**Crystals that contain tantalum: density of states near the Fermi level and formation energy**

I calculated the density of states near the Fermi level and formation energy of 18 crystals that contain tantalum with WC, using SIESTA, and the values are collected in the table below. The column with the mean atomic mass is taken from the formula, not from the calculations.

| crystal | structure | DOS within 0.2 eV of the Fermi level (states/eV per atom) | mean atomic mass (u) | formation energy (eV/atom) |
|---|---|---|---|---|
| TaNbAl6 | Cmmm | 0.14 | 54.5 | -0.371 |
| Sr2TiTaO6 | P4/mmm | 0.20 | 50.0 | -3.385 |
| HfTa2C3 | P-3m1 | 0.27 | 96.1 | -0.880 |
| HfTaN2 | P-6m2 | 0.32 | 96.9 | -1.781 |
| TaNbC2 | P4/mmm | 0.33 | 74.5 | -0.702 |
| TaRuGePbO6 | F-43m | 0.36 | 65.8 | -1.630 |
| HfTiTaN3 | P3m1 | 0.38 | 74.9 | -1.867 |
| ZrTaSiN | R3m | 0.38 | 78.6 | -1.002 |
| HfTaWN3 | P3m1 | 0.39 | 97.6 | -1.184 |
| HfTaNbN3 | P3m1 | 0.41 | 82.4 | -1.608 |
| TaSbS5 | I4mm | 0.43 | 66.1 | -0.207 |
| TaSbSe5 | I4mm | 0.47 | 99.7 | 0.118 |
| Ta2CuAu | Pmmm | 0.74 | 155.6 | 0.044 |
| Ta2AgAu | Pmmm | 0.76 | 166.7 | 0.137 |
| Li2TaSe2 | P-4m2 | 0.79 | 70.6 | -0.422 |
| TiTaRhRu | P4mm | 0.81 | 108.2 | -0.571 |
| Ta5Ag3 | C2/m | 0.84 | 153.5 | 0.376 |
| LiTa2Au | Pmmm | 0.87 | 141.5 | 0.231 |

There is a loose tendency for crystals with a higher formation energy to have a higher density of states near the Fermi level too. An exception I noticed is TaNbAl6: its formation energy of -0.371 eV/atom is above the -1.608 eV/atom of HfTaNbN3, but its density of states near the Fermi level, 0.14 states/eV per atom, is lower than the 0.41 states/eV per atom I get for HfTaNbN3.

I see this again for HfTa2C3 against HfTiTaN3. The values of -0.880 eV/atom and -1.867 eV/atom make HfTa2C3 the one with the higher formation energy, whereas its density of states near the Fermi level, at 0.27 states/eV per atom, is lower than the value for HfTiTaN3, 0.38 states/eV per atom. The spread in density of states near the Fermi level is set by LiTa2Au, at 0.87 states/eV per atom, and TaNbAl6, at 0.14 states/eV per atom. I averaged the density of states near the Fermi level separately: 0.79 states/eV per atom for the 3 crystals that contain gold, and 0.43 states/eV per atom for the rest.

One caveat: calculations of this sort cannot confirm that every crystal here can be made, and some are only known on paper.